## Calculated lattice parameter a and formation energy for crystals of space group P3m1 that contain germanium

The table lists the lattice parameter a and formation energy of 9 crystals of space group P3m1 that contain germanium, calculated with PBEsol in ABINIT. The mean atomic mass is computed from the formula and is not an output of the calculations.

| crystal | mean atomic mass (u) | a (Å) | formation energy (eV/atom) |
|---|---|---|---|
| SiGe2Sn3 | 88.2 | 4.2985 | 0.070 |
| Ge2Sn3C | 85.6 | 4.0626 | 0.490 |
| Ge7Sn | 78.4 | 4.0860 | 0.040 |
| V2GeSn | 73.3 | 4.0203 | 0.325 |
| Si2GeSn | 61.9 | 4.0447 | 0.125 |
| SiGe | 50.4 | 3.9229 | 0.018 |
| Si3Ge2C | 40.3 | 3.6321 | 0.321 |
| V7GeSnC7 | 39.5 | 3.3428 | 0.231 |
| Si7GeSnC7 | 29.5 | 3.1844 | 0.104 |

At 4.2985 Å, the lattice parameter a of SiGe2Sn3 is the largest in the set. The lattice parameter a of Si7GeSnC7, 3.1844 Å, is the smallest. Crystals with a larger lattice parameter a tend to have a higher mean atomic mass as well, though not without exception. Compare Ge7Sn and Ge2Sn3C: the lattice parameter a is 4.0860 Å for Ge7Sn and 4.0626 Å for Ge2Sn3C, so Ge7Sn has the larger lattice parameter a. Its mean atomic mass is nevertheless lower, at 78.4 u against 85.6 u. Ge2Sn3C and Si2GeSn have nearly the same lattice parameter a (4.0626 Å and 4.0447 Å) but clearly different mean atomic mass (85.6 u and 61.9 u).